Calculations with PBE+U, run in VASP, gave the lattice parameter a, band gap on the k-point mesh and formation energy of 13 crystals of space group P-31c that contain fluorine, which are listed in the table. Gaps under 0.1 eV are given as zero.

\begin{tabular}{lrrr}
\hline
crystal & a (Å) & gap on the k-point mesh (eV) & formation energy (eV/atom) \\
\hline
MgNiCuF6 & 5.12 & 0.0 & -2.61 \\
Mg2CoF6 & 5.14 & 3.6 & -3.32 \\
NaMgNiF6 & 5.24 & 2.1 & -2.78 \\
CdNiCuF6 & 5.29 & 0.0 & -2.19 \\
CaZnNiF6 & 5.30 & 5.1 & -3.07 \\
MgNiAgF6 & 5.32 & 0.0 & -2.46 \\
SrFeCuF6 & 5.47 & 0.0 & -2.86 \\
NaCaNiF6 & 5.47 & 2.4 & -2.96 \\
NaSrNiF6 & 5.57 & 2.6 & -2.97 \\
BaNaNiF6 & 5.65 & 2.6 & -2.97 \\
CaCoAgF6 & 5.68 & 0.4 & -2.65 \\
VCdAgF6 & 5.73 & 1.9 & -2.51 \\
VAgHgF6 & 5.82 & 0.7 & -2.25 \\
\hline
\end{tabular}

The values did not reveal any clear link between the lattice parameter a and the formation energy. Of the crystals in the table, VAgHgF6 had the largest lattice parameter a, at 5.82 Å, and MgNiCuF6 the smallest lattice parameter a, at 5.12 Å. MgNiCuF6 and Mg2CoF6 had nearly the same lattice parameter a (5.12 Å and 5.14 Å) but a clearly different formation energy: -2.61 eV/atom against -3.32 eV/atom.